**Calculated Debye temperature and elastic constant C13 for crystals of space group P-4m2**

The table below lists the Debye temperature and elastic constant C13 of 9 crystals of space group P-4m2, calculated with PBE in GPAW 26.7.0. The mean atomic mass is determined by the formula and does not depend on the calculations.

| crystal | elastic Debye temperature (K) | mean atomic mass (u) | C13 (GPa) |
|---|---|---|---|
| SnC3 | 686.25 | 38.7 | 116.18 |
| Al2AsP | 447.11 | 40.0 | 54.87 |
| B2SbAs | 547.43 | 54.6 | 59.55 |
| Al2SbAs | 324.69 | 62.7 | 41.60 |
| InBAs2 | 334.07 | 68.9 | 51.41 |
| AlGaIn2As4 | 278.95 | 78.3 | 41.17 |
| Ga2SbAs | 276.40 | 84.0 | 36.96 |
| CdHgS2 | 188.33 | 94.3 | 46.29 |
| In2SbAs | 209.40 | 106.6 | 32.98 |

- If the crystals are compared in pairs, the one with the higher Debye temperature usually has the lower mean atomic mass.
- Compare B2SbAs with Al2AsP: B2SbAs has the higher Debye temperature (547.43 K against 447.11 K) but the higher mean atomic mass (54.6 u against 40.0 u).
- The Debye temperature decreases steadily along the series B2SbAs 547.43 K, Al2SbAs 324.69 K, Ga2SbAs 276.40 K, In2SbAs 209.40 K, in which a single element is replaced by the next one down its group.
- At the top of the range for Debye temperature is SnC3, with 686.25 K. At the bottom is CdHgS2, with 188.33 K.